This table reports the mean nearest-neighbour distance and band gap of 15 crystals of space group Cm, calculated with PBE+D3(BJ) using CP2K. As for the mean atomic mass, it is fixed by the formula and does not depend on the calculations.

| crystal | mean nearest-neighbour distance (Å) | band gap (eV) | mean atomic mass (u) |
|---|---|---|---|
| Ga3BSbAs3 | 2.3135 | 0.00 | 70.81 |
| SiGe3Sn2 | 2.5004 | 0.00 | 80.57 |
| Ge2Sn | 2.5372 | 0.00 | 87.99 |
| GaB4P5 | 1.9939 | 0.44 | 26.78 |
| BiSbS3 | 2.5850 | 0.52 | 85.38 |
| Al3Ga3SbAs5 | 2.4758 | 0.53 | 65.54 |
| AlB4P5 | 1.9974 | 0.53 | 22.51 |
| Cd3Se2S | 2.5883 | 0.65 | 87.87 |
| Sn2SeS3 | 2.6304 | 0.70 | 68.76 |
| Zn4TeS3 | 2.3746 | 0.84 | 60.66 |
| Al4SbAs2P | 2.4336 | 0.90 | 51.31 |
| AlCuBr2Cl2 | 2.3965 | 1.34 | 53.54 |
| Li3PSeS3 | 2.2014 | 2.44 | 28.37 |
| Al3BN4 | 1.7306 | 4.04 | 18.47 |
| AlB3N4 | 1.5986 | 4.70 | 14.43 |

In most cases, a larger mean nearest-neighbour distance goes together with a higher mean atomic mass. One deviation concerns Sn2SeS3 and Ge2Sn, where the mean nearest-neighbour distance is larger for Sn2SeS3 (2.6304 Å, compared with 2.5372 Å for Ge2Sn) but the mean atomic mass of Sn2SeS3 (68.76 u) is lower than that of Ge2Sn (87.99 u). Across the table, the mean nearest-neighbour distance ranges from 1.5986 Å for AlB3N4 to 2.6304 Å for Sn2SeS3.

With PBE+D3(BJ), calculated band gaps are usually smaller than the measured values.